**A table of density of states near the Fermi level, work function and maximum atomic spin moment for films that contain nickel**

The table below lists the density of states near the Fermi level, work function and maximum atomic spin moment of 9 films that contain nickel, all calculated with vdW-DF-cx in SIESTA. One detail to keep in mind is that the crystal structures were relaxed with PBEsol before these calculations were made.

| crystal | crystal structure | film | DOS within 0.2 eV of the Fermi level (states/eV per atom) | work function (eV) | max. spin moment of an atom (μB) |
|---|---|---|---|---|---|
| NiCu(001) | C2/m | 8.5 Å | 1.24 | 4.65 | 0.342 |
| Ni5Pd(001) | P2/m | 6.1 Å | 1.91 | 5.04 | 0.742 |
| NiPt(11-20) | WC type | 9.4 Å | 1.65 | 4.94 | 0.795 |
| Ni2Pt(001) | P2/m | 18.8 Å | 1.64 | 5.37 | 0.799 |
| NiPd3(001) | C2/c | 4.4 Å | 1.69 | 5.27 | 0.998 |
| CoNiRu(010) | Pmm2 | 12.5 Å | 1.44 | 4.64 | 1.594 |
| FeNiB(010) | Ima2 | 10.0 Å | 0.79 | 3.72 | 2.794 |
| FeNi(100) | P4/nmm | 6.1 Å | 1.13 | 4.09 | 2.969 |
| Fe5CoNi2(010) | Cmm2 | 5.8 Å | 1.01 | 4.75 | 2.979 |

The largest maximum atomic spin moment belongs to Fe5CoNi2(010), at 2.979 μB. At the other end sits NiCu(001), whose maximum atomic spin moment of 0.342 μB is the smallest in the table. Next, compare maximum atomic spin moment and density of states near the Fermi level. In this table, a larger maximum atomic spin moment usually goes along with a lower density of states near the Fermi level. Looking closely, NiPd3(001) and NiCu(001) do not fit the pattern. The maximum atomic spin moment is 0.998 μB for NiPd3(001) and 0.342 μB for NiCu(001), while the density of states near the Fermi level is 1.69 states/eV per atom for NiPd3(001) and 1.24 states/eV per atom for NiCu(001), so the density of states near the Fermi level of NiPd3(001) is higher.